# Crystals of three elements: calculated heat capacity at 300 K and volume per atom

The following table gives heat capacity at 300 K and volume per atom for 13 crystals of three elements. The values were obtained with PET-OMAD-S, as implemented in UPET 0.3.1.

```
crystal,isobaric heat capacity at 300 K (J/(K·mol of atoms)),volume per atom (Å³)
Al2InN3 (I-4m2),17.0,11.995
BiVO4 (I4_1/a),19.9,12.575
YSc2N3 (I4/mmm),20.1,12.282
LiNi2P2 (I4/mmm),22.3,12.650
Al4CoOs3 (Im-3m),22.3,12.979
LuBSe3 (R-3c),22.4,23.721
Ga2AsP (P3m1),22.8,21.361
CdHg2S3 (I-4m2),23.4,25.117
CaRu2Ge2 (I4/mmm),23.6,17.679
TaNbMo2 (Heusler),23.8,16.307
LiAg2Si (Heusler),23.9,14.658
MgCdTe2 (R3m),24.1,33.784
Na4IBr3 (Pm-3m),25.9,27.979
```

Among these crystals, the heat capacity at 300 K is highest for Na4IBr3, at 25.9 J/(K·mol of atoms), and lowest for Al2InN3, at 17.0 J/(K·mol of atoms). As a tendency, the volume per atom is larger for the crystals with a higher heat capacity at 300 K. LiAg2Si and LuBSe3 run against this tendency. The heat capacity at 300 K is 23.9 J/(K·mol of atoms) for LiAg2Si and 22.4 J/(K·mol of atoms) for LuBSe3, but the volume per atom of LiAg2Si, 14.658 Å³, is smaller than that of LuBSe3, 23.721 Å³. Ga2AsP and TaNbMo2 form another exception. Although TaNbMo2 has the higher heat capacity at 300 K of the two, at 23.8 J/(K·mol of atoms) compared with 22.8 J/(K·mol of atoms), its volume per atom of 16.307 Å³ is smaller than the 21.361 Å³ of Ga2AsP. LiAg2Si and MgCdTe2 have almost the same heat capacity at 300 K (23.9 J/(K·mol of atoms) and 24.1 J/(K·mol of atoms)) but clearly different volume per atom (14.658 Å³ and 33.784 Å³).